### Minimum direct gaps of crystals that contain indium

The following 16 crystals that contain indium were calculated with HSEsol in VASP 6.6.1, and the table reports their minimum direct gaps. The geometries were taken from an earlier relaxation performed with PBE. The mean atomic mass given in the table is derived from the composition alone.

\begin{tabular}{lrrr}
\hline
crystal & structure & mean atomic mass (u) & minimum direct gap (eV) \\
\hline
ScInO3 & C2/m & 41.6 & 4.267 \\
AlInO3 & R32 & 38.0 & 4.165 \\
KLaTaInO6 & P4mm & 57.0 & 3.659 \\
ScGaIn2O6 & P-6m2 & 44.0 & 3.257 \\
AlInCu2O4 & P-3m1 & 41.6 & 3.099 \\
Sc3InN4 & C2/m & 38.2 & 2.385 \\
InCuO2 & P6\_3/mmc & 52.6 & 2.367 \\
Sc3InN4 & Pm-3m & 38.2 & 1.741 \\
V3In3N8 & P-6 & 43.5 & 1.648 \\
YIn2N3 & Immm & 60.1 & 1.446 \\
NaCaIn3P4 & P-43m & 59.0 & 1.071 \\
Al4GaInSb6 & P3m1 & 85.3 & 0.781 \\
GaInAsP & Pmm2 & 72.6 & 0.766 \\
AgInTe2 & I-42d & 119.5 & 0.687 \\
AlInSbP & P3m1 & 73.6 & 0.558 \\
In4As3P & Amm2 & 89.4 & 0.288 \\
\hline
\end{tabular}

The largest minimum direct gap in the table belongs to ScInO3 (4.267 eV), and the smallest to In4As3P (0.288 eV). In general, the mean atomic mass falls as the minimum direct gap rises, though not in every case.

One departure concerns KLaTaInO6 and Sc3InN4 (Pm-3m). The minimum direct gap is 3.659 eV for KLaTaInO6 and 1.741 eV for Sc3InN4 (Pm-3m), while the mean atomic mass is 57.0 u and 38.2 u respectively, so the mean atomic mass of KLaTaInO6 is higher despite the larger minimum direct gap. Of the crystals in the table, 6 contain oxygen. Their mean minimum direct gap is 3.469 eV, while that of the rest is 1.137 eV.